### Substitution energy, distance to the site's neighbours and change in volume per atom across cadmium-doped crystals

For 11 cadmium-doped crystals, we calculated the substitution energy, distance to the site's neighbours and change in volume per atom with PBEsol, using GPAW 26.7.0, and collect the results here.

```
crystal	crystal structure	defect	substitution energy (eV)	mean distance to neighbours (Å)	change in volume (%)
Ga3AlAs4	Cm	Cd-doped, cell of 32 atoms	1.30	2.5762	0.978
AlGaIn2As4	R3m	Cd-doped, cell of 32 atoms	0.90	2.5869	0.829
InCuSe2	I-42d	Cd-doped, cell of 32 atoms	0.25	2.6190	-0.330
SrAl2Si2	P-3m1	Cd-doped, cell of 30 atoms	0.59	2.6436	0.952
NaCuSe	P4/nmm	Cd-doped, cell of 24 atoms	0.90	2.6843	4.848
AlGaBiAs	R3m	Cd-doped, cell of 28 atoms	0.48	2.7262	0.480
Al	I4/mmm	Cd-doped, cell of 36 atoms	0.48	2.8971	1.011
Au	hcp	Cd-doped, cell of 36 atoms	-0.75	2.9024	0.153
AlCuTe2	R-3m	Cd-doped, cell of 28 atoms	-0.40	2.9105	2.383
LaPtSb	half-Heusler	Cd-doped, cell of 24 atoms	1.83	3.0129	0.291
CaAgP	P-62m	Cd-doped, cell of 27 atoms	0.84	3.0303	1.138
```

Of all entries, Cd-doped CaAgP has the largest distance to the site's neighbours, at 3.0303 Å, and Cd-doped Ga3AlAs4 the smallest, at 2.5762 Å. Within this set, distance to the site's neighbours and substitution energy appear unrelated. With almost equal distances to the site's neighbours, 2.8971 Å for Cd-doped Al and 2.9024 Å for Cd-doped Au, the two still differ clearly in substitution energy: 0.48 eV against -0.75 eV. Each defect is neutral, with its energy given for atoms exchanged with the pure elements.